Minimum direct gaps of crystals that contain cadmium

Calculated minimum direct gaps of 13 crystals that contain cadmium (rev-vdW-DF2, CP2K). The crystal structures had been relaxed with PBEsol before these calculations. The mean atomic mass column comes from the formula alone.

| crystal | structure | mean atomic mass (u) | minimum direct gap (eV) |
|---|---|---|---|
| Mg2Zn3CdO6 | P3m1 | 37.76 | 1.3 |
| CdTiO3 | R-3 | 41.65 | 3.1 |
| Li2CdSnS4 | Pmn2_1 | 46.66 | 2.0 |
| Mg2Cd3SeS4 | Imm2 | 59.31 | 0.8 |
| CdZnS2 | P6_3mc | 60.48 | 1.3 |
| Zn3CdHgS5 | R3m | 66.94 | 0.7 |
| ZnCdSeS | R3m | 72.21 | 0.6 |
| ZnCd2SeS2 | I-4m2 | 72.22 | 0.9 |
| Cd2SeS | R3m | 83.96 | 0.6 |
| ZnCd2Se3 | P3m1 | 87.85 | 0.6 |
| Cd5TeSe2S2 | Imm2 | 91.17 | 0.2 |
| Cd3Pb2SeS4 | Imm2 | 95.88 | 1.1 |
| Zn5Cd2Te6S | R3m | 96.38 | 0.2 |

Crystals with a larger minimum direct gap mostly have a lower mean atomic mass. Cd3Pb2SeS4 is an exception: its minimum direct gap is larger than that of ZnCdSeS (1.1 eV against 0.6 eV), yet its mean atomic mass is higher (95.88 u against 72.21 u). Averaged over the 10 crystals that contain sulfur, the minimum direct gap is 0.8 eV. Over the others it is 1.7 eV.